For 9 films that contain gallium, the electron affinity and mean nearest-neighbour distance given here were calculated with r2SCAN, using VASP 6.6.1.

| crystal | crystal structure | film | electron affinity (eV) | mean nearest-neighbour distance (Å) |
|---|---|---|---|---|
| AlGa2B3N6(010) | Cm | 4.3 Å | 3.99 | 1.5787 |
| YAl2GaN4(010) | C2/m | 7.7 Å | 4.12 | 2.0020 |
| Ga5As3P2(100) | Imm2 | 3.9 Å | 3.59 | 2.3257 |
| AlGa2As2P(010) | Imm2 | 11.9 Å | 4.17 | 2.3837 |
| GaIn3P4(010) | Cm | 4.1 Å | 3.54 | 2.3896 |
| Al2GaSbAs2(100) | I-4m2 | 8.4 Å | 4.04 | 2.4783 |
| Al4GaSb2As3(11-20) | R3m | 8.3 Å | 4.09 | 2.4824 |
| AlGa4Sb2As3(11-20) | R3m | 6.2 Å | 4.71 | 2.5051 |
| AlGa4Sb5(100) | Imm2 | 4.3 Å | 3.82 | 2.6071 |

No clear connection between the mean nearest-neighbour distance and the electron affinity can be seen among these crystals. Of all entries, GaIn3P4(010) has the smallest electron affinity at 3.54 eV, and AlGa4Sb2As3(11-20) the largest at 4.71 eV.